**Band gap and volume per atom for a set of crystals of space group Cmc2_1**

I calculated the band gap and volume per atom of 8 crystals of space group Cmc2_1 with r2SCAN+rVV10 in VASP, and the results are in the table below. The mean atomic mass column does not come from the calculations but from the chemical formula.

| crystal | band gap (eV) | volume per atom (Å³) | mean atomic mass (u) |
|---|---|---|---|
| SnTe | 0.36 | 32.3 | 123.16 |
| HfGeTe4 | 0.48 | 29.7 | 126.92 |
| SnSe | 0.72 | 27.2 | 98.84 |
| ZrGeTe4 | 0.46 | 30.0 | 112.38 |
| Cs2S3 | 1.66 | 33.5 | 72.40 |
| SiTe | 0.65 | 28.7 | 77.84 |
| SnS | 1.07 | 24.7 | 75.38 |
| ScHO2 | 4.96 | 10.5 | 19.49 |

As a rule, a larger band gap goes with a lower mean atomic mass in this table, with some exceptions. This does not hold for HfGeTe4 and SnTe. Although HfGeTe4 has a larger band gap, 0.48 eV against 0.36 eV, its mean atomic mass of 126.92 u is higher than the 123.16 u of SnTe. The 4 crystals that contain tellurium have a mean band gap of 0.49 eV, the others one of 2.10 eV. In the series SnS 1.07 eV, SnSe 0.72 eV, SnTe 0.36 eV, only one element changes, moving down a group of the periodic table, and the band gap falls at every step. The smallest band gap belongs to SnTe, at 0.36 eV. The largest belongs to ScHO2, at 4.96 eV.